## Table of change in volume per atom and distance to the site's neighbours for point defects in crystals that contain lanthanum

This table collects calculated change in volume per atom and distance to the site's neighbours for 18 point defects in crystals that contain lanthanum, obtained with CHGNet 0.3.0 in the chgnet package.

| crystal | crystal structure | defect | change in volume (%) | mean distance to neighbours (Å) |
|---|---|---|---|---|
| LiLa2FeO6 | R-3 | 16.7% S | 26.23 | 2.708 |
| LaSc3B4O12 | R32 | 12.5% Ge | 2.53 | 1.762 |
| LaPd2Ge2 | Fmmm | 25% Al, +1.6% biaxial strain in the (110) plane | -0.14 | 2.520 |
| LaTaN2O | Fmmm | 6.25% C | 0.39 | 2.097 |
| KLaTi2O6 | P4/mmm | Ca-doped, cell of 40 atoms | -0.35 | 2.787 |
| LaNbSi2O8 | I-4m2 | Ga-doped, cell of 48 atoms | 1.35 | 1.835 |
| LaRh2B2C | I4/mmm | Lu-doped, cell of 30 atoms | -1.61 | 2.565 |
| LaRhGe3 | I4mm | 16.7% Sb | 5.71 | 2.578 |
| La2BiO2 | I4/mmm | Sn-doped, cell of 25 atoms | -1.39 | 3.899 |
| LaFe4P12 | Im-3 | 12.5% Ru | 1.48 | 2.371 |
| LaAl3Pd2 | P6/mmm | 16.7% In | 3.65 | 2.866 |
| La2Ti2O7 | Cmc2_1 | 7.14% As | 13.34 | 2.555 |
| LaYAl2O6 | R32 | Hf-doped, cell of 40 atoms | -0.14 | 2.077 |
| LaZn | CsCl type | Gd-doped, cell of 32 atoms | -0.61 | 3.157 |
| LaYO3 | P3m1 | 16.7% Ca | 0.79 | 2.329 |
| La2O3 | P-3m1 | 16.7% P | 15.62 | 2.923 |
| LaB2ClO4 | P-1 | Co-doped, cell of 32 atoms | 3.89 | 1.825 |
| La5LuO9 | Cm | 5.56% N | 0.67 | 2.444 |

The largest change in volume per atom in the table belongs to LiLa2FeO6 with 16.7% S (26.23 %), the smallest to Lu-doped LaRh2B2C (-1.61 %). The data give no sign of a clear connection between change in volume per atom and distance to the site's neighbours.